We calculated the density of states near the Fermi level and surface energy of 9 films that contain nickel with PBEsol, using GPAW, and collect the values below.

```
crystal         crystal structure    film  DOS within 0.2 eV of the Fermi level (states/eV per atom)  surface energy (J/m²)
CoNiSi4(001)                 C2/m   6.4 Å                                                       0.41                    2.0
NiPdGe2(010)               Pmc2_1  18.0 Å                                                       0.43                    1.7
Al4Ni3Pt(110)              P4/mmm  10.2 Å                                                       0.43                    1.6
Al3NiPtRh(100)               Amm2   4.2 Å                                                       0.57                    1.7
AlNi(11-20)                  R-3m   9.5 Å                                                       0.59                    1.9
BaNi2As2(100)              I4/mmm   4.1 Å                                                       0.63                    0.8
ZnGaNi2(110)               P4/mmm   4.0 Å                                                       0.69                    1.6
GaNi2As(100)               Pmn2_1   3.4 Å                                                       0.80                    1.3
Fe3Ni2(0001)                 R-3m   4.0 Å                                                       1.14                    2.6
```

We find no clear link between the density of states near the Fermi level and the surface energy for this set of crystals. The surface energy is highest for Fe3Ni2(0001) at 2.6 J/m² and lowest for BaNi2As2(100) at 0.8 J/m².